## Crystals of two elements compared by transverse speed of sound, density and Poisson's ratio

For 18 crystals of two elements, the transverse speed of sound, density and Poisson's ratio were calculated with UPET at the PET-OMat-S level and are given in the table.

```
crystal    structure  transverse speed of sound (km/s)  density (g/cm³)  Poisson's ratio
NbMo2    cubic Laves                               1.9              9.1             0.42
TaMo            Cmmm                               2.2             13.6             0.37
CaPt2    cubic Laves                               2.1             12.5             0.32
NiF2          rutile                               3.1              4.7             0.32
NaGe5        P-42_1m                               2.4              4.9             0.25
As3N5           Imm2                               3.6              5.2             0.18
PtRh7           Fmm2                               2.4             13.3             0.36
AlPt            R-3m                               1.7             12.1             0.40
MnSi2         P4/mmm                               4.2              4.6             0.29
Zr2Pd         I4/mmm                               2.3              7.9             0.34
Fe2Ni         I4/mmm                               2.4              8.3             0.36
Co2Ir           Immm                               3.0             14.4             0.05
InBi     zinc blende                               1.2              6.7             0.36
Mg3In     Cu3Au type                               2.1              3.5             0.31
CoRh            P2/m                               3.0             10.6             0.14
Al2Ru           Cmcm                               3.8              6.1             0.27
CrW4            R-3m                               2.7             17.0             0.30
Mo3Te          Fm-3m                               1.6             10.2             0.43
```

The transverse speed of sound is highest for MnSi2 (4.2 km/s) and lowest for InBi (1.2 km/s). For most crystals in the table, a higher transverse speed of sound corresponds to a lower Poisson's ratio. One exception is NiF2. Its transverse speed of sound is higher than that of NaGe5 (3.1 km/s against 2.4 km/s), but its Poisson's ratio, 0.32, is higher than that of NaGe5, 0.25. Averaged over the 3 crystals that contain molybdenum, the transverse speed of sound is 1.9 km/s, compared with 2.7 km/s for the remaining crystals.